The table lists the calculated elastic constant C12 and minimum optical phonon frequency of 15 crystals of two elements, obtained with GFN1-xTB in tblite 0.8.0.

| crystal | structure | C12 (GPa) | min. optical phonon at Γ (cm⁻¹) |
|---|---|---|---|
| BP | P6_3/mmc | 159.78 | -260 |
| NiC6 | P6/mmm | 239.45 | -93 |
| SiGe11 | P3m1 | 50.82 | 34 |
| AlAs | wurtzite | 54.32 | 38 |
| Ge5C7 | P3m1 | 111.53 | 42 |
| GaAs | Pa-3 | 30.94 | 52 |
| Si3Sn | R3m | 49.76 | 58 |
| Si5Ge7 | P3 | 52.80 | 60 |
| Si5Sn | P31m | 56.26 | 62 |
| Si3Ge5 | P-43m | 55.74 | 70 |
| Ir7Sb | Fm-3m | 143.54 | 73 |
| Ge3C | P-4m2 | 57.38 | 78 |
| TiIr7 | Fm-3m | 122.36 | 84 |
| RuO2 | rutile | 148.92 | 156 |
| WS2 | R3m | 39.99 | 310 |

The minimum optical phonon frequency ranges from -260 cm⁻¹ for BP to 310 cm⁻¹ for WS2. The data show no clear connection between the elastic constant C12 and the minimum optical phonon frequency. Imaginary frequencies are listed as negative values. Their presence shows that the structure is unstable in the given form.